### Band gap and effective hole mass of crystals that contain tin: calculated values

The table lists the calculated band gap and effective hole mass of 13 crystals that contain tin. All values were obtained with revPBE in SIESTA 5.4.2. As a rule, revPBE yields band gaps smaller than those measured.

```
crystal	band gap (eV)	hole mass (mₑ)
SnSiO3 (cubic perovskite)	0.531	0.418
Si3SnS8 (C2)	2.135	1.746
BaAg2SnS4 (I222)	0.625	0.493
CdSnSeS (Pmm2)	0.575	0.744
Ca2ZrSnO6 (P4/mmm)	2.032	1.504
Si3SnO8 (R3m)	2.715	2.035
Ge2Sn2Te3Se (Cm)	0.453	0.433
Al2Ga2SnO8 (C2/m)	2.214	2.870
Si3SnO8 (P2/m)	2.261	1.481
Sr2HfSnN4 (C2/m)	0.950	0.404
Ba2ZrSnO6 (P4/mmm)	1.440	1.481
Zr2GeSnO8 (I-42m)	1.941	2.189
Ti2SnPbO6 (P4/mmm)	1.310	0.427
```

Ordering the crystals by band gap shows that the effective hole mass is generally larger where the band gap is larger. The tendency does not hold for Si3SnO8 (P2/m) compared with Zr2GeSnO8. Although the band gap of Si3SnO8 (P2/m) is larger, at 2.261 eV against 1.941 eV, its effective hole mass of 1.481 mₑ is smaller than the 2.189 mₑ of Zr2GeSnO8. Likewise, Sr2HfSnN4 has a larger band gap than Ge2Sn2Te3Se (0.950 eV against 0.453 eV) and still shows a smaller effective hole mass (0.404 mₑ against 0.433 mₑ). Splitting the table gives 8 crystals that contain oxygen, with a mean effective hole mass of 1.551 mₑ. The other crystals average 0.764 mₑ.